Calculated band gap, surface energy and density of states near the Fermi level for films with (11-20) faces that contain boron

Calculations with PBEsol in Quantum ESPRESSO gave the band gap, surface energy and density of states near the Fermi level of the 17 films with (11-20) faces that contain boron listed here.

```
crystal	crystal structure	film	band gap (eV)	surface energy (J/m²)	DOS within 0.2 eV of the Fermi level (states/eV per atom)
ScB2(11-20)	P6/mmm	10.9 Å	0.0	3.262	0.378
TiB2(11-20)	P6/mmm	6.0 Å	0.0	4.387	0.453
MgBC(11-20)	P-6m2	8.5 Å	0.0	1.748	0.254
AlB2(11-20)	P6/mmm	10.5 Å	0.0	2.314	0.168
InBAsN(11-20)	R3m	5.2 Å	0.0	0.951	0.126
GaBSbN(11-20)	P3m1	5.2 Å	0.0	0.399	0.151
ZrB2(11-20)	P6/mmm	6.3 Å	0.0	3.773	0.394
SrHfB2C2(11-20)	P-3m1	4.4 Å	0.0	1.441	0.489
MoB2(11-20)	R-3m	6.0 Å	0.0	3.333	0.446
InBSbN(11-20)	P3m1	5.4 Å	0.0	0.480	0.218
CrB2(11-20)	P6/mmm	5.9 Å	0.0	2.748	0.409
YB2(11-20)	P6/mmm	11.5 Å	0.0	2.266	0.372
ScBC(11-20)	P6_3/mmc	5.8 Å	0.0	2.554	0.414
AlB4As5(11-20)	R3m	5.3 Å	0.0	1.198	0.279
WMoB4(11-20)	R3m	9.0 Å	0.0	3.354	0.410
InBSb2(11-20)	P3m1	6.1 Å	0.0	0.107	0.194
ZrBeB(11-20)	P-6m2	6.8 Å	0.0	3.144	0.636
```

Of the crystals listed, TiB2(11-20) had the highest surface energy, 4.387 J/m², and InBSb2(11-20) had the lowest surface energy, 0.107 J/m². The table showed a tendency for crystals of higher surface energy to have a higher density of states near the Fermi level. Compared with SrHfB2C2(11-20), ScB2(11-20) had a higher surface energy, 3.262 J/m² against 1.441 J/m², but a lower density of states near the Fermi level, 0.378 states/eV per atom against 0.489 states/eV per atom, contrary to the tendency.